The mean nearest-neighbour distance and surface energy of films that contain hafnium

The table below gives the mean nearest-neighbour distance and surface energy of 11 films that contain hafnium, calculated with MACE-MPA-0+D3(BJ) in MACE 0.3.16.

| crystal | crystal structure | film | mean nearest-neighbour distance (Å) | surface energy (J/m²) |
|---|---|---|---|---|
| RbHfAgTe3(001) | P2_1/m | 10.0 Å | 2.93 | 0.43 |
| HfGeO4(100) | Cmmm | 16.5 Å | 1.92 | 1.06 |
| HfTiO4(010) | Pc | 9.8 Å | 1.90 | 1.09 |
| ZrHfO4(100) | Cmmm | 10.3 Å | 2.03 | 1.27 |
| Sr2ZrHfO6(100) | I4/m | 8.7 Å | 2.13 | 1.45 |
| Sr2HfSnO6(100) | I4/m | 11.4 Å | 2.13 | 1.50 |
| HfSiC2(11-20) | R3m | 5.0 Å | 1.89 | 1.60 |
| HfO2(100) | P4_2/nmc | 5.4 Å | 2.14 | 1.97 |
| Hf2AlPt2Sb(110) | I-42d | 6.6 Å | 2.63 | 2.01 |
| HfC(11-20) | P6_3mc | 9.5 Å | 2.15 | 2.39 |
| Li2HfO3(010) | C2/c | 13.4 Å | 2.02 | 2.86 |

The surface energy ranges from 0.43 J/m² for RbHfAgTe3(001) to 2.86 J/m² for Li2HfO3(010). No clear pattern links the mean nearest-neighbour distance to the surface energy in these data.